**Young's modulus, mean nearest-neighbour distance and transverse speed of sound of crystals of four elements**

For 15 crystals of four elements, the Young's modulus, mean nearest-neighbour distance and transverse speed of sound were calculated with SevenNet-0 using SevenNet. The values are given below.

| crystal | structure | Young's modulus (GPa) | mean nearest-neighbour distance (Å) | transverse speed of sound (km/s) |
|---|---|---|---|---|
| HfTa2NbMo4 | P4/mmm | 84.43 | 2.8122 | 1.55 |
| HfTiPb2O6 | P4mm | 112.94 | 2.0611 | 2.21 |
| SiGe2SnO8 | P1 | 42.08 | 1.7235 | 2.32 |
| Na3TiCo2O6 | C2/m | 71.61 | 2.1055 | 2.49 |
| W2MoSi5Ge | Cm | 161.94 | 2.6176 | 2.57 |
| BaSrRu2O6 | Fm-3m | 141.21 | 2.1793 | 2.82 |
| Ca6Ge2SO | Fm-3m | 60.10 | 2.6246 | 2.85 |
| Li2Ga2SO3 | Pc | 77.05 | 1.9633 | 2.87 |
| Sr5Sb2PO12 | P-1 | 130.35 | 2.0245 | 3.04 |
| KLaHf2O6 | Pmm2 | 185.94 | 2.1950 | 3.12 |
| Y4Ti3NiO12 | P-1 | 155.95 | 2.0631 | 3.30 |
| Al3InBP5 | Cm | 88.84 | 2.2486 | 3.30 |
| ZrHfSn2O8 | P-1 | 214.33 | 2.0938 | 3.47 |
| Ba2TaAlO6 | P4/mmm | 238.03 | 2.1531 | 3.64 |
| HfSi2GeO8 | Pmmm | 323.93 | 1.8436 | 4.51 |

Where a crystal has a higher Young's modulus than another, its transverse speed of sound is in most cases higher as well. A counterexample is given by HfTiPb2O6 and Ca6Ge2SO. Although HfTiPb2O6 has the higher Young's modulus (112.94 GPa against 60.10 GPa), a lower transverse speed of sound is obtained for it (2.21 km/s against 2.85 km/s). Of all entries, HfSi2GeO8 has the highest Young's modulus, at 323.93 GPa, while SiGe2SnO8 has the lowest Young's modulus, at 42.08 GPa. A mean Young's modulus of 184.31 GPa is obtained for the 5 crystals that contain hafnium, compared with 116.72 GPa for the others.